## Lattice parameter c, shear modulus, elastic constant C13 and elastic constant C44 across crystals of space group P4/nmm that contain silicon

Here we give the lattice parameter c, shear modulus, elastic constant C13 and elastic constant C44 for 16 crystals of space group P4/nmm that contain silicon. These are calculated values, obtained with PET-OMAD-S in UPET.

| crystal | c (Å) | shear modulus (GPa) | C13 (GPa) | C44 (GPa) |
|---|---|---|---|---|
| NaInSi | 7.3651 | 13.6 | 18.2 | 13.2 |
| NaGaSi | 7.2112 | 14.7 | 20.6 | 17.9 |
| BaMgSi | 7.7667 | 23.2 | 19.6 | 17.3 |
| SrMgSi | 7.4622 | 32.4 | 25.3 | 31.0 |
| CaMgSi | 7.2145 | 37.8 | 28.4 | 37.3 |
| TiAgSi2 | 8.7897 | 64.0 | 78.0 | 75.4 |
| NbAgSi2 | 9.1836 | 67.1 | 96.8 | 72.8 |
| MoSiAs | 7.5832 | 67.2 | 119.9 | 85.6 |
| TaSiBi | 8.3745 | 71.4 | 89.2 | 97.1 |
| ZrSiSe | 8.3426 | 72.1 | 71.7 | 77.6 |
| HfSiSe | 8.2586 | 75.0 | 78.0 | 85.7 |
| TiSiSe | 7.8743 | 78.4 | 74.8 | 86.2 |
| ZrSiS | 8.0325 | 84.4 | 73.9 | 78.5 |
| HfSiS | 7.9404 | 86.9 | 78.6 | 82.5 |
| TaSiAs | 7.8526 | 94.7 | 104.5 | 99.3 |
| ZrSiO | 7.2553 | 110.3 | 76.6 | 95.6 |

On the whole, the higher the shear modulus, the higher the elastic constant C44. The trend has exceptions. HfSiS has a higher shear modulus than TaSiBi (86.9 GPa against 71.4 GPa), yet its elastic constant C44, 82.5 GPa, is lower than that of TaSiBi, 97.1 GPa.

Down the group, the shear modulus falls at each step: ZrSiO 110.3 GPa, ZrSiS 84.4 GPa, ZrSiSe 72.1 GPa. The shear modulus ranges from 13.6 GPa for NaInSi to 110.3 GPa for ZrSiO. For the other crystals the mean shear modulus is 69.2 GPa, whereas the 3 crystals that contain magnesium average 31.1 GPa.